Below are 12 silicon-doped crystals with their substitution energy, change in volume per atom and distance to the site's neighbours. We computed them with SevenNet-l3i5+D3(BJ), using SevenNet.

| crystal | crystal structure | defect | substitution energy (eV) | change in volume (%) | mean distance to neighbours (Å) |
|---|---|---|---|---|---|
| AlInBi2 | P-4m2 | Si-doped, cell of 32 atoms | 0.5 | 0.062 | 2.7200 |
| Y2CS | R-3m | Si-doped, cell of 28 atoms | 0.6 | 2.947 | 2.7102 |
| Al4In3As4P3 | R3m | Si-doped, cell of 56 atoms | 1.5 | 0.419 | 2.5119 |
| GaSe | P-6m2 | Si-doped, cell of 32 atoms | 0.6 | -0.898 | 2.3950 |
| Al5As3P2 | R3m | Si-doped, cell of 30 atoms | 1.0 | -0.363 | 2.3484 |
| Al2In5P7 | R3m | Si-doped, cell of 42 atoms | 1.0 | -0.316 | 2.3294 |
| InS | P6_3/mmc | Si-doped, cell of 32 atoms | 0.4 | -1.746 | 2.3211 |
| Al3Ga2InP6 | Cm | Si-doped, cell of 36 atoms | 0.2 | -0.632 | 2.2785 |
| SrTiO3 | cubic perovskite | Si-doped, cell of 40 atoms | 9.8 | 3.252 | 2.1791 |
| BP | I-4m2 | Si-doped, +1.6% biaxial strain in the (001) plane, cell of 32 atoms | 1.0 | 0.304 | 2.0339 |
| Ca3BN3 | P4/mmm | Si-doped, cell of 28 atoms | 4.8 | 6.528 | 1.8666 |
| AlIn2N3 | P3m1 | Si-doped, cell of 24 atoms | 0.8 | -0.624 | 1.8471 |

The substitution energy and the change in volume per atom mostly go together: a higher substitution energy usually means a larger change in volume per atom. Si-doped Al5As3P2 and Si-doped Y2CS break the trend. With 1.0 eV, the substitution energy of Si-doped Al5As3P2 is higher than the 0.6 eV of Si-doped Y2CS. The change in volume per atom of Si-doped Al5As3P2 is smaller, though: -0.363 % against 2.947 %. Of all crystals here, Si-doped SrTiO3 has the highest substitution energy (9.8 eV) and Si-doped Al3Ga2InP6 the lowest substitution energy (0.2 eV).